## Calculated formation energy, volume per atom and maximum atomic spin moment of crystals that contain tin

For 18 crystals that contain tin I calculated the formation energy, volume per atom and maximum atomic spin moment with PBE+U, running the calculations in VASP 6.6.1. The table lists the results. The mean atomic mass follows from the chemical formula alone, so it is not a computed result.

```json
[
  {"crystal": "Ba5VSn4O15", "structure": "Cmmm", "mean atomic mass (u)": 58.1, "formation energy (eV/atom)": -2.645, "volume per atom (Å³)": 14.2, "max. spin moment of an atom (μB)": 1.1},
  {"crystal": "NaNiSnF6", "structure": "P321", "mean atomic mass (u)": 34.9, "formation energy (eV/atom)": -2.573, "volume per atom (Å³)": 13.6, "max. spin moment of an atom (μB)": 1.8},
  {"crystal": "SrMnSnO4", "structure": "P2_12_12_1", "mean atomic mass (u)": 46.5, "formation energy (eV/atom)": -2.323, "volume per atom (Å³)": 16.5, "max. spin moment of an atom (μB)": 4.6},
  {"crystal": "Li2MnSnO4", "structure": "Imma", "mean atomic mass (u)": 31.4, "formation energy (eV/atom)": -2.126, "volume per atom (Å³)": 10.8, "max. spin moment of an atom (μB)": 4.6},
  {"crystal": "K2FeSn2O6", "structure": "C222_1", "mean atomic mass (u)": 42.5, "formation energy (eV/atom)": -1.834, "volume per atom (Å³)": 19.7, "max. spin moment of an atom (μB)": 3.7},
  {"crystal": "LiNiSn2O6", "structure": "C2/c", "mean atomic mass (u)": 39.9, "formation energy (eV/atom)": -1.726, "volume per atom (Å³)": 12.8, "max. spin moment of an atom (μB)": 1.5},
  {"crystal": "Mn4Fe3SnO12", "structure": "Im-3", "mean atomic mass (u)": 34.9, "formation energy (eV/atom)": -1.671, "volume per atom (Å³)": 10.7, "max. spin moment of an atom (μB)": 4.2},
  {"crystal": "MgCo2SnO6", "structure": "Amm2", "mean atomic mass (u)": 35.7, "formation energy (eV/atom)": -1.657, "volume per atom (Å³)": 11.6, "max. spin moment of an atom (μB)": 2.9},
  {"crystal": "Li2Ni2SnO6", "structure": "Cmce", "mean atomic mass (u)": 31.5, "formation energy (eV/atom)": -1.645, "volume per atom (Å³)": 10.8, "max. spin moment of an atom (μB)": 1.2},
  {"crystal": "MnNi2Sn3O9", "structure": "C2/c", "mean atomic mass (u)": 44.8, "formation energy (eV/atom)": -1.644, "volume per atom (Å³)": 11.9, "max. spin moment of an atom (μB)": 4.6},
  {"crystal": "Ni4Sn2As2O13", "structure": "Imm2", "mean atomic mass (u)": 39.5, "formation energy (eV/atom)": -1.482, "volume per atom (Å³)": 11.3, "max. spin moment of an atom (μB)": 1.8},
  {"crystal": "Mn2SnPb2O8", "structure": "C2", "mean atomic mass (u)": 59.3, "formation energy (eV/atom)": -1.481, "volume per atom (Å³)": 16.6, "max. spin moment of an atom (μB)": 2.1},
  {"crystal": "Sr3Eu2Sn2P6", "structure": "Pbam", "mean atomic mass (u)": 76.2, "formation energy (eV/atom)": -0.873, "volume per atom (Å³)": 27.1, "max. spin moment of an atom (μB)": 6.7},
  {"crystal": "EuAuSn2", "structure": "Cmcm", "mean atomic mass (u)": 146.6, "formation energy (eV/atom)": -0.554, "volume per atom (Å³)": 27.3, "max. spin moment of an atom (μB)": 6.8},
  {"crystal": "Eu5AgSn3", "structure": "P6_3/mcm", "mean atomic mass (u)": 136.0, "formation energy (eV/atom)": -0.513, "volume per atom (Å³)": 33.7, "max. spin moment of an atom (μB)": 6.8},
  {"crystal": "LiEu2Sn7", "structure": "P-4m2", "mean atomic mass (u)": 114.2, "formation energy (eV/atom)": -0.302, "volume per atom (Å³)": 30.2, "max. spin moment of an atom (μB)": 6.8},
  {"crystal": "EuCo6Sn6", "structure": "P6/mmm", "mean atomic mass (u)": 93.7, "formation energy (eV/atom)": -0.086, "volume per atom (Å³)": 16.9, "max. spin moment of an atom (μB)": 6.7},
  {"crystal": "GdOs4Sn6", "structure": "I-42m", "mean atomic mass (u)": 148.2, "formation energy (eV/atom)": -0.055, "volume per atom (Å³)": 21.9, "max. spin moment of an atom (μB)": 6.9}
]
```

- The formation energy is highest for GdOs4Sn6, at -0.055 eV/atom, and lowest for Ba5VSn4O15, at -2.645 eV/atom.
- As a rule, the mean atomic mass is higher where the formation energy is higher, though not in every case.
- Against this tendency, the mean atomic mass of Li2Ni2SnO6 (31.5 u) is lower than that of Ba5VSn4O15 (58.1 u), although Li2Ni2SnO6 has a higher formation energy (-1.645 eV/atom against -2.645 eV/atom).